## Calculated mean nearest-neighbour distance, density of states near the Fermi level and formation energy of crystals that contain hafnium

For 9 crystals that contain hafnium, the mean nearest-neighbour distance, density of states near the Fermi level and formation energy were calculated with PBEsol using VASP and are given below. The column with the mean atomic mass follows from the formula alone.

```
crystal	structure	mean nearest-neighbour distance (Å)	mean atomic mass (u)	DOS within 0.2 eV of the Fermi level (states/eV per atom)	formation energy (eV/atom)
Hf2NiIr	P4/mmm	2.74	151.97	0.8	-0.67
HfNb	P2_1/m	2.83	135.70	1.3	0.06
Hf5MoC4	P-3m1	2.20	103.64	0.4	-0.60
Hf2Ta3N5	Amm2	2.22	96.99	0.5	-1.42
Hf2Ru3MoSi3	Amm2	2.51	93.38	0.6	-0.79
Hf4VC5	R-3m	2.25	82.50	0.3	-0.88
ZrHf2TiSi4	Pmm2	2.65	76.05	0.4	-0.57
HfMo4N5	C2/m	2.11	63.23	0.4	-0.69
HfTi2V2N5	R-3m	2.09	44.61	0.5	-1.63
```

The mean atomic mass and the mean nearest-neighbour distance tend to rise together: a higher mean atomic mass usually comes with a larger mean nearest-neighbour distance. Hf5MoC4 and ZrHf2TiSi4 run against this tendency. The mean atomic mass is 103.64 u for Hf5MoC4 and 76.05 u for ZrHf2TiSi4, but the mean nearest-neighbour distance of Hf5MoC4, 2.20 Å, is smaller than that of ZrHf2TiSi4, 2.65 Å. Of the crystals listed, HfNb has the largest mean nearest-neighbour distance (2.83 Å) and HfTi2V2N5 the smallest (2.09 Å).